Density of states near the Fermi level, change in volume per atom and distance to the site's neighbours in point defects in crystals that contain nickel, calculated values

Calculated data: density of states near the Fermi level, change in volume per atom and distance to the site's neighbours of 8 point defects in crystals that contain nickel. Method: PBEsol. Program: GPAW 26.7.0.

| crystal | crystal structure | defect | DOS within 0.4 eV of the Fermi level (states/eV per atom) | change in volume (%) | mean distance to neighbours (Å) |
|---|---|---|---|---|---|
| Fe3CoNi2 | P3m1 | 25% Pt | 0.91 | 4.34 | 2.661 |
| NiS2 | Pa-3 | 12.5% Se | 0.71 | 2.43 | 2.353 |
| NiS | NiAs type | 16.7% P, −1.5% biaxial strain in the (0001) plane | 0.63 | 0.45 | 2.246 |
| MgGaNi2 | Heusler | In-doped, cell of 32 atoms | 0.57 | 1.04 | 2.551 |
| Al4CoNi3 | Pmmm | 16.7% Ag | 0.47 | 4.31 | 2.563 |
| NiCuSb2 | P-3m1 | 25% Al | 0.41 | 4.22 | 2.709 |
| Co2NiPdGe4 | Pm | 25% Cu | 0.36 | 1.31 | 2.447 |
| Co3NiSi8 | I4/mmm | 6.25% Ge | 0.26 | 0.91 | 2.348 |

Fe3CoNi2 with 25% Pt has the largest change in volume per atom in the table, 4.34 %. NiS with 16.7% P has the smallest change in volume per atom, 0.45 %. A larger change in volume per atom mostly goes with a larger distance to the site's neighbours in this table. An example that breaks the trend is NiS2 with 12.5% Se, whose change in volume per atom of 2.43 % is larger than the 1.04 % of In-doped MgGaNi2, but whose distance to the site's neighbours of 2.353 Å is smaller than the 2.551 Å of In-doped MgGaNi2.